## Crystals that contain molybdenum: mean nearest-neighbour distance, density and minimum direct gap

In this section we turn to 9 crystals that contain molybdenum, whose mean nearest-neighbour distance, density and minimum direct gap were calculated with rev-vdW-DF2 using VASP 6.6.1 and are set out in the table below.

| crystal | mean nearest-neighbour distance (Å) | density (g/cm³) | minimum direct gap (eV) |
|---|---|---|---|
| MoSiBr4N2 (Amm2) | 2.01 | 3.162 | 1.792 |
| CdMoSO6 (P-42_1m) | 1.75 | 4.675 | 2.583 |
| Mo2TeS3 (Pmn2_1) | 2.46 | 5.774 | 0.600 |
| WMoS4 (Pmma) | 2.41 | 6.302 | 1.466 |
| WMo2Se2S4 (P3m1) | 2.44 | 6.531 | 0.954 |
| WMoSeS3 (Pm) | 2.43 | 6.792 | 1.542 |
| MoSe2 (P6_3/mmc) | 2.54 | 6.855 | 1.416 |
| WMo3Se7S (P3m1) | 2.52 | 7.246 | 0.945 |
| W3MoTe2Se6 (Pm) | 2.58 | 8.703 | 1.001 |

The largest mean nearest-neighbour distance in the table belongs to W3MoTe2Se6 and the smallest to CdMoSO6, the two values being 2.58 Å and 1.75 Å. The density and the mean nearest-neighbour distance tend to go together: where the density is higher, the mean nearest-neighbour distance is mostly larger as well. Compare WMoSeS3 and Mo2TeS3. Although the density of WMoSeS3 is higher (6.792 g/cm³ against 5.774 g/cm³), its mean nearest-neighbour distance (2.43 Å) is smaller than the 2.46 Å of Mo2TeS3.